## Calculated change in volume per atom and density of states near the Fermi level of point defects in crystals that contain silicon

Each row of the table is one of 14 point defects in crystals that contain silicon. The columns give change in volume per atom and density of states near the Fermi level, calculated with r2SCAN and the unnamed program.

```
crystal     crystal structure                      defect  change in volume (%)  DOS within 0.4 eV of the Fermi level (states/eV per atom)
Ti3Ta2Si3                Ama2  Al-doped, cell of 32 atoms                   0.7                                                      0.685
ZrNi2Si2               I4/mmm  Hf-doped, cell of 25 atoms                  -0.3                                                      0.573
Ti3NiSi4                   Pm                    12.5% Ge                   0.9                                                      0.495
HfNi2Si2               I4/mmm                      10% Cu                   0.4                                                      0.473
BaSi2               CdI2 type                    16.7% Ta                  -1.5                                                      0.434
ThOs2Si2               I4/mmm  Au-doped, cell of 25 atoms                   0.6                                                      0.388
Ta3SiC2              P6_3/mmc                       25% B                   1.4                                                      0.358
Ti3SiC2              P6_3/mmc  As-doped, cell of 48 atoms                   0.2                                                      0.312
Ti4Si5Ge3                  C2                      20% Sb                   6.0                                                      0.312
ZrSi2                    Cmcm                       5% Ge                   0.5                                                      0.231
Ta2W2Si7Ge                 Cm                    3.57% As                   0.5                                                      0.221
Pt2Si                   P-62m                    8.33% Ni                  -1.2                                                      0.201
Co2NiSi6               I4/mmm  Cu-doped, cell of 36 atoms                   0.6                                                      0.198
Pd2Si                    Pnma  Au-doped, cell of 24 atoms                   1.1                                                      0.170
```

Plotting the change in volume per atom against the density of states near the Fermi level would give a scattered picture. In this table the two show no clear connection.